### Crystals that contain oxygen: band gaps

Calculated band gaps of 13 crystals that contain oxygen are given below. Method: PBEsol. Program: FLEUR. Structures: relaxed with r2SCAN prior to these calculations. Mean atomic masses are taken from the formulas, not from the calculations.

| crystal | structure | band gap (eV) | mean atomic mass (u) |
|---|---|---|---|
| RbScO2 | P6_3/mmc | 0.9 | 41 |
| Si2GeSnO8 | P-1 | 2.6 | 31 |
| Li2MoGeO6 | R-3 | 2.4 | 28 |
| TaFePb2O6 | P4/mmm | 0.0 | 75 |
| YScNb2O8 | I-4 | 3.5 | 37 |
| Lu3NbO7 | Cmcm | 2.7 | 66 |
| Sc2Si2O7 | Fd-3m | 3.8 | 23 |
| Hf3WO8 | C2/m | 0.0 | 71 |
| LaYIn2O6 | P3m1 | 1.5 | 55 |
| Li2MgZrO4 | I-4m2 | 3.1 | 24 |
| CsLiNb2O6 | P4/mmm | 1.4 | 42 |
| YAlO3 | cubic perovskite | 2.8 | 33 |
| NaLaTi2O6 | P4/mmm | 1.9 | 35 |

Crystals with a higher mean atomic mass mostly have a smaller band gap. Compare YScNb2O8 and Li2MoGeO6: mean atomic mass 37 u against 28 u, band gap 3.5 eV against 2.4 eV. Here the higher mean atomic mass comes with a band gap that is larger. A further exception is Lu3NbO7. Its mean atomic mass of 66 u is higher than that of RbScO2 (41 u), but its band gap of 2.7 eV is larger than the 0.9 eV of RbScO2.